# Computed Poisson's ratio, elastic constant C11 and minimum optical phonon frequency for crystals of space group P3m1

For this numerical experiment the Poisson's ratio, elastic constant C11 and minimum optical phonon frequency of 14 crystals of space group P3m1 were calculated with PET-OMAD-S, using UPET, and the results are collected in the following table.

```
crystal      Poisson's ratio  C11 (GPa)  min. optical phonon at Γ (cm⁻¹)
MgSiAs2                 0.35         65                               62
TaGe2Sn                 0.44         65                               21
Bi8Se3S                 0.36         66                               20
InAgSn                  0.41         67                               59
Cd5HgSeS5               0.38         80                               20
Mg2Zn3Hg3S8             0.36         85                               18
Be5CdTe3S3              0.29        101                               28
InCuAg2                 0.38        130                               54
CaGaGeH                 0.24        131                              143
HfTi2SiC4               0.38        240                               63
WSi3C4                  0.28        389                               85
ZrMoN2                  0.27        422                               83
ZrHfNbN3                0.27        428                              120
SiC                     0.17        460                              158
```

InCuAg2 and CaGaGeH have nearly the same elastic constant C11, 130 GPa and 131 GPa, but clearly different values of minimum optical phonon frequency, namely 54 cm⁻¹ and 143 cm⁻¹. On the whole, the minimum optical phonon frequency is higher where the elastic constant C11 is higher, even if not every pair of crystals follows this pattern. One pair that departs from this trend is Mg2Zn3Hg3S8 and MgSiAs2. Although the elastic constant C11 of Mg2Zn3Hg3S8 is higher (85 GPa compared with 65 GPa), its minimum optical phonon frequency of 18 cm⁻¹ is lower than the 62 cm⁻¹ found for MgSiAs2.